VASP 6.6.1 calculations at the r2SCAN0 level supplied the band gaps of the 11 crystals that contain arsenic collected here. These calculations start from structures that had already been relaxed with PBE. The mean atomic mass column is read off the formula, not computed in the runs.

| crystal | mean atomic mass (u) | band gap (eV) |
|---|---|---|
| Li3AlMo2As2O14 (P-1) | 28 | 5.4 |
| VBi2AsO8 (I-4) | 56 | 4.6 |
| Al3As2P (I-4m2) | 44 | 3.0 |
| Ga2AsP (P-4m2) | 61 | 2.7 |
| RbMg2AsS (I-4m2) | 48 | 2.5 |
| Al2SbAs (P-4m2) | 63 | 2.2 |
| RuAs2 (Pnnm) | 84 | 1.9 |
| Si3As4 (P-43m) | 55 | 1.8 |
| Al2In3As5 (Imm2) | 77 | 1.8 |
| AlGaIn2As4 (Pmm2) | 78 | 1.7 |
| GaIn2As3 (I-4m2) | 87 | 1.0 |

No other crystal in the table reaches the band gap of Li3AlMo2As2O14, 5.4 eV, and none falls below that of GaIn2As3, 1.0 eV. In most rows, mean atomic mass and band gap pull in opposite directions: a higher mean atomic mass usually comes with a smaller band gap. Al2SbAs and Si3As4 do not fit the pattern. The mean atomic mass of Al2SbAs, 63 u, is higher than that of Si3As4, 55 u, but its band gap is larger: 2.2 eV versus 1.8 eV. Averaged over the 3 crystals that contain indium, the band gap comes to 1.5 eV. For the others it is 3.0 eV. The mean atomic mass of VBi2AsO8 is 56 u, almost that of Si3As4, 55 u. Their band gaps, 4.6 eV and 1.8 eV, are clearly apart.